The shear modulus and bulk modulus of 20 crystals that contain indium were determined by r2SCAN calculations in the unnamed code and are presented below.

| crystal | shear modulus (GPa) | bulk modulus (GPa) |
|---|---|---|
| AgInTe2 (P-4m2) | 14 | 42.1 |
| GaInTe3 (R32) | 8 | 50.0 |
| AlIn3As3N (P3m1) | 31 | 70.7 |
| GaIn3P4 (Pm) | 38 | 71.7 |
| AlGaInP3 (P3m1) | 46 | 80.6 |
| In4CoPd (P4/mmm) | 34 | 94.1 |
| GaInAsN (I2_12_12_1) | 46 | 96.4 |
| InAuPdSn (P3m1) | 21 | 100.9 |
| In2Pt (antifluorite) | 31 | 107.6 |
| Sc6In2CN (Fm-3m) | 90 | 108.6 |
| AlIn3N4 (P-43m) | 69 | 156.1 |
| ScAl2InN4 (P3m1) | 69 | 169.6 |
| YIn3N4 (Pm-3m) | 109 | 175.1 |
| Al2InCuO4 (P-6m2) | 94 | 176.2 |
| ScGaIn2O6 (P-6m2) | 72 | 182.5 |
| YSc2InN4 (I4/mmm) | 126 | 190.9 |
| LuGa2InO6 (P-3m1) | 83 | 194.4 |
| AlIn3N4 (R-3m) | 115 | 203.2 |
| Sc3Ga2InN6 (Cm) | 115 | 210.4 |
| Zr3InN4 (Pm-3m) | 119 | 224.2 |

A higher bulk modulus is, for the most part, accompanied by a higher shear modulus. A counterexample is given by InAuPdSn and GaIn3P4. With a bulk modulus of 100.9 GPa, InAuPdSn exceeds GaIn3P4 (71.7 GPa) in this respect, but its shear modulus, 21 GPa, is lower than the 38 GPa found for GaIn3P4. The mean shear modulus is 89 GPa for the 10 crystals that contain nitrogen and 44 GPa for all others.